We calculate the mean nearest-neighbour distance, density and maximum zone-centre phonon frequency without LO shift of 14 crystals of four elements. We use PET-OMat-S+D3(BJ) and run the calculations in UPET. The table below shows the results.

| crystal | structure | mean nearest-neighbour distance (Å) | density (g/cm³) | max. phonon at Γ, no LO shift (cm⁻¹) |
|---|---|---|---|---|
| Ti2Sn2SeS7 | P3m1 | 2.513 | 4.215 | 370.93 |
| TaNb2AsO10 | Amm2 | 1.829 | 4.397 | 974.00 |
| Al3Ga2InSb6 | Pm | 2.672 | 4.928 | 325.69 |
| Ga2In2Se3S | P3m1 | 2.546 | 5.074 | 284.04 |
| K2Ag2TeSe | P4mm | 3.006 | 5.108 | 147.78 |
| Hf2Sn2SeS7 | P3m1 | 2.572 | 5.514 | 356.50 |
| ZnInCuSe3 | Cm | 2.438 | 5.597 | 229.58 |
| Li2TiWO6 | R3 | 1.900 | 5.636 | 883.09 |
| ScAlInN3 | Imm2 | 2.125 | 5.865 | 599.86 |
| ZrHf2Se2S4 | P3m1 | 2.573 | 6.026 | 335.77 |
| SbAsTe2S | R3m | 2.836 | 6.029 | 206.72 |
| SnBi2Sb2Te7 | P-3m1 | 3.069 | 7.130 | 153.79 |
| Bi3SbTe5S | Cm | 2.971 | 7.294 | 217.48 |
| Hg4TeSe2S | P-42m | 2.645 | 7.757 | 224.17 |

K2Ag2TeSe shows the lowest maximum zone-centre phonon frequency without LO shift, 147.78 cm⁻¹. TaNb2AsO10 shows the highest, 974.00 cm⁻¹. As a rule, a higher maximum zone-centre phonon frequency without LO shift comes with a smaller mean nearest-neighbour distance. The rule is a tendency, not a law.

An exception is Hf2Sn2SeS7 against ZnInCuSe3. Its maximum zone-centre phonon frequency without LO shift is higher (356.50 cm⁻¹ against 229.58 cm⁻¹), yet its mean nearest-neighbour distance is larger (2.572 Å against 2.438 Å). Group the crystals. Those that contain tellurium (5 of them) average 189.99 cm⁻¹ in maximum zone-centre phonon frequency without LO shift. The remaining ones average 484.38 cm⁻¹.